Each row gives the calculated formation energy and transverse speed of sound for one of 11 crystals that contain nickel. The calculations used MACE-MPA-0, run in MACE.

| crystal | structure | formation energy (eV/atom) | transverse speed of sound (km/s) |
|---|---|---|---|
| Ti2Ni2SiGe | P2_1/m | −0.77 | 3.54 |
| FeCoNiPd | Pmmm | −0.01 | 3.13 |
| Co4Ni8PdPt | P2/m | 0.06 | 3.11 |
| NiS | rock salt | −0.20 | 3.08 |
| MnNi6Pt | Pmm2 | −0.08 | 2.70 |
| Ni3RuSi8 | Cmmm | −0.36 | 2.70 |
| AlNiCu2 | R3m | −0.11 | 2.69 |
| NiW | P4/mmm | 0.06 | 2.46 |
| Mn2GaCdNi4 | R-3m | −0.14 | 2.18 |
| NiCu2Pd3Sn2 | Pmmm | −0.28 | 2.15 |
| NiAu2PtSi4 | Pm | −0.23 | 1.63 |

No clear relation between transverse speed of sound and formation energy is apparent in this table.